# Calculated minimum direct gap and density of crystals that contain oxygen

The table lists the minimum direct gap and density of 8 crystals that contain oxygen, calculated with PBEsol in VASP 6.6.1.

| crystal | structure | minimum direct gap (eV) | density (g/cm³) |
|---|---|---|---|
| As2O3 | Fdd2 | 3.495 | 3.70 |
| CsGaO2 | Fd-3m | 3.036 | 5.26 |
| YAlGa2O6 | R3 | 3.448 | 5.59 |
| KLaTiSnO6 | F-43m | 2.998 | 5.85 |
| YNbGe2O8 | I-4 | 2.959 | 5.98 |
| Ba2CeZrO6 | P4/mmm | 2.397 | 6.26 |
| YGa2InO6 | R32 | 1.971 | 6.71 |
| BaPbO3 | P6_3/mmc | 1.075 | 7.49 |

The minimum direct gap mostly decreases as the density increases, so a higher density usually means a smaller minimum direct gap. A departure from this pattern appears for YAlGa2O6 and CsGaO2. The density is higher for YAlGa2O6 (5.59 g/cm³) than for CsGaO2 (5.26 g/cm³), yet the minimum direct gap is larger for YAlGa2O6 (3.448 eV) than for CsGaO2 (3.036 eV). The largest minimum direct gap in the table belongs to As2O3, at 3.495 eV, and the smallest minimum direct gap to BaPbO3, at 1.075 eV.